# Band gaps of crystals of space group Amm2

The 10 crystals of space group Amm2 in the table come with their band gaps. These are revPBE results from FLEUR. We did not relax the structures again here. They had already been relaxed with PBEsol. Note on the mass column: these values come from the formulas, not from the calculations.

```
crystal      mean atomic mass (u)  band gap (eV)
NaNbO3                         33          2.110
KNbO3                          36          2.007
BaSrTi2O6                      42          2.090
Al2Ga2AsP3                     45          1.409
RbNbO3                         45          2.231
FeCo                           57          0.000
TaW2N3                         98          0.000
Cu4Au3PdSn4                   119          0.000
Cu4AgAu3Sn4                   119          0.000
NiPt5Si3                      124          0.000
```

One element moves down its group in NaNbO3 2.110 eV, KNbO3 2.007 eV, RbNbO3 2.231 eV. The band gap does not follow this in a single direction. On the whole, the mean atomic mass is lower in crystals whose band gap is larger. An example against the trend: RbNbO3 has a band gap of 2.231 eV, KNbO3 one of 2.007 eV. The mean atomic mass of RbNbO3 is 45 u, which is higher than 36 u for KNbO3. Among the entries, 4 contain oxygen. Their band gap averages 2.109 eV, while the other crystals average 0.235 eV.